Sheets that contain molybdenum: work function and density of states near the Fermi level

We report calculated work function and density of states near the Fermi level for 6 sheets that contain molybdenum. Calculations used PBEsol in Quantum ESPRESSO. Geometries were taken from a preceding PBE relaxation.

```
crystal  work function (eV)  DOS within 0.2 eV of the Fermi level (states/eV per atom)
MoSnS4                 5.99                                                      0.383
ReMoS4                 4.54                                                      0.539
NbMoS4                 6.07                                                      0.474
NbWMoS6                5.89                                                      0.347
MoTeSe                 4.76                                                      0.319
ReMoSe4                4.36                                                      0.465
```

The data give no consistent trend linking work function to density of states near the Fermi level. NbMoS4 has the largest work function in the table (6.07 eV), and ReMoSe4 has the smallest work function (4.36 eV).